Take 12 sheets that contain sulfur. Their electron affinity and ionisation energy were worked out with HSE06 in VASP, and that is what the table shows. Before any of this, the structures had been relaxed with a different method, PBE+D3(BJ).

```
crystal                       form  electron affinity (eV)  ionisation energy (eV)
HfSnS4                    2 layers                    6.11                   7.187
Sn2Se3S               single layer                    5.18                   6.621
ZrSeS                     4 layers                    5.02                   6.197
SnS2                      2 layers                    5.01                   7.300
MoTeS                     2 layers                    4.93                   6.272
WS3                       3 layers                    4.62                   6.203
InS      parallel, S over a hollow                    4.37                   6.592
MoS2         turned 180°, S over S                    3.95                   6.117
Al2SeS                single layer                    3.77                   6.646
NbS2Cl2                   2 layers                    3.66                   6.175
WS2             parallel, S over S                    3.65                   5.936
Ga2SeS                    4 layers                    3.56                   5.811
```

There is a tendency here: where the ionisation energy is higher, the electron affinity is usually larger too. The tendency does not hold for every pair. Al2SeS has the higher ionisation energy (6.646 eV against 6.197 eV for ZrSeS), yet its electron affinity of 3.77 eV is smaller than that of ZrSeS, at 5.02 eV. For ZrSeS and NbS2Cl2 the ionisation energy barely differs (6.197 eV, 6.175 eV), whereas the electron affinity clearly does (5.02 eV, 3.66 eV). If you run down the column, HfSnS4 has the largest electron affinity at 6.11 eV, and Ga2SeS has the smallest at 3.56 eV. Of the crystals here, 3 contain tin. Their mean electron affinity is 5.43 eV, against 4.17 eV for the others.